## Calculated density of states near the Fermi level, distance to the site's neighbours and change in volume per atom for point defects in crystals that contain tellurium

Here are density of states near the Fermi level, distance to the site's neighbours and change in volume per atom for 8 point defects in crystals that contain tellurium. None of these are measured. They were calculated with r2SCAN+rVV10 in the unnamed plane-wave code.

| crystal | crystal structure | defect | DOS within 0.4 eV of the Fermi level (states/eV per atom) | mean distance to neighbours (Å) | change in volume (%) |
|---|---|---|---|---|---|
| Ge2Sb2Te5 | P-3m1 | Y-doped, cell of 36 atoms | 0.2 | 3.0619 | 0.78 |
| In2Te3 | R-3m | Sc-doped, cell of 35 atoms | 0.3 | 2.9493 | 0.57 |
| SiSnTe | P4/nmm | Br-doped, cell of 24 atoms | 0.4 | 3.0867 | -0.12 |
| Hf3Te2 | I4/mmm | 3.7% Ti | 0.5 | 3.0580 | -0.55 |
| Ge3Bi2Te6 | Cm | Al-doped, cell of 33 atoms | 0.2 | 2.7960 | -0.86 |
| NbWTe2Se2 | P-6m2 | 12.5% Sb | 0.4 | 2.9011 | -0.96 |
| ReMo3Te8 | Pmm2 | 6.25% Sb | 0.4 | 2.7507 | -1.48 |
| PtTe2 | CdI2 type | Fe-doped, cell of 27 atoms | 0.3 | 2.5618 | -1.77 |

As a rule, a larger distance to the site's neighbours comes with a larger change in volume per atom. The rule is not strict. The tendency does not hold for Br-doped SiSnTe and Y-doped Ge2Sb2Te5. The distance to the site's neighbours is 3.0867 Å for Br-doped SiSnTe and 3.0619 Å for Y-doped Ge2Sb2Te5. The change in volume per atom is -0.12 % for Br-doped SiSnTe and 0.78 % for Y-doped Ge2Sb2Te5, so smaller for Br-doped SiSnTe. Y-doped Ge2Sb2Te5 and Hf3Te2 with 3.7% Ti have nearly the same distance to the site's neighbours: 3.0619 Å and 3.0580 Å. Their change in volume per atom differs clearly: 0.78 % against -0.55 %.